## Calculated minimum direct gap, electron affinity and ionisation energy for films that contain silicon

The table lists the minimum direct gap, electron affinity and ionisation energy of 6 films that contain silicon, calculated with PBE0@PBE in GPAW. All structures had been relaxed beforehand with r2SCAN.

| crystal | crystal structure | film | minimum direct gap (eV) | electron affinity (eV) | ionisation energy (eV) |
|---|---|---|---|---|---|
| SiO2(110) | I-42d | 7.1 Å | 6.418 | 3.4 | 9.786 |
| ZrSiO4(110) | I4_1/amd | 7.0 Å | 6.955 | 2.5 | 9.411 |
| Si3Sn(110) | C2/m | 3.9 Å, H-capped | 4.905 | 2.2 | 6.536 |
| SiC(10-10) | P6_3mc | 10.7 Å, H-capped | 4.228 | 1.7 | 5.943 |
| SiGe(110) | zinc blende | 3.9 Å, H-capped | 3.542 | 2.2 | 5.712 |
| HfSiC2(11-20) | R3m | 6.6 Å | 2.356 | 2.3 | 4.543 |

There is a tendency for the ionisation energy to be higher when the minimum direct gap is larger. The tendency does not hold for ZrSiO4(110) and SiO2(110). Although ZrSiO4(110) has a larger minimum direct gap (6.955 eV against 6.418 eV), its ionisation energy of 9.411 eV is lower than the 9.786 eV of SiO2(110). Of all entries, SiO2(110) has the highest ionisation energy (9.786 eV) and HfSiC2(11-20) the lowest ionisation energy (4.543 eV).